## Properties of crystals of four elements: formation energy and density of states near the Fermi level

The table below gives the formation energy and density of states near the Fermi level of 7 crystals of four elements, all calculated with LDA in VASP.

| crystal | structure | formation energy (eV/atom) | DOS within 0.2 eV of the Fermi level (states/eV per atom) |
|---|---|---|---|
| SrCaRu2O6 | I-42m | -2.21 | 0.8 |
| TaMoTe2S2 | P-6m2 | -0.75 | 0.6 |
| SrZrFe2O6 | P4/mmm | -2.43 | 0.6 |
| Ba2Ge2Te3Se3 | Cm | -0.73 | 0.4 |
| Na2Hg2SeC | P-6m2 | 0.50 | 0.3 |
| HfWSe2S2 | P-6m2 | -0.96 | 0.2 |
| BaNaNb2O6 | P4/mmm | -3.00 | 0.2 |

The density of states near the Fermi level and the formation energy show no clear relation in this table. Crystals that contain oxygen, 3 in number, show a mean formation energy of -2.55 eV/atom, compared with -0.48 eV/atom for the rest.